Calculated Fermi velocity and density of states near the Fermi level of crystals of space group Cmmm

For 11 crystals of space group Cmmm, the table gives the Fermi velocity and density of states near the Fermi level. These are calculated values, obtained with PBE in Quantum ESPRESSO 7.5. Unlike the other columns, the mean atomic mass needs no calculation of this kind, since the formula alone fixes it.

| crystal | mean atomic mass (u) | mean Fermi velocity (×10⁵ m/s) | DOS within 0.2 eV of the Fermi level (states/eV per atom) |
|---|---|---|---|
| HfTa | 180 | 3.95 | 1.693 |
| ZrHf | 135 | 3.53 | 1.633 |
| CuIr | 128 | 4.09 | 1.040 |
| WMo3 | 118 | 7.39 | 0.576 |
| HfTi | 113 | 2.90 | 1.940 |
| ScHf | 112 | 2.45 | 2.014 |
| Co2PdPt | 105 | 3.11 | 1.202 |
| HfSi | 103 | 5.03 | 0.471 |
| MnRu | 78 | 3.41 | 1.336 |
| Al3Ag | 47 | 11.63 | 0.358 |
| TiAl3 | 32 | 4.45 | 0.550 |

If we compare two crystals, the one with the higher Fermi velocity will in most cases have the lower density of states near the Fermi level. One exception: HfTa has a higher Fermi velocity than Co2PdPt (3.95 ×10⁵ m/s against 3.11 ×10⁵ m/s), while its density of states near the Fermi level is higher (1.693 states/eV per atom against 1.202 states/eV per atom). Of all the crystals in the table, ScHf has the highest density of states near the Fermi level, 2.014 states/eV per atom, and Al3Ag the lowest, 0.358 states/eV per atom. Averaged over the 5 crystals that contain hafnium, the density of states near the Fermi level is 1.550 states/eV per atom, compared with 0.844 states/eV per atom for the remaining crystals.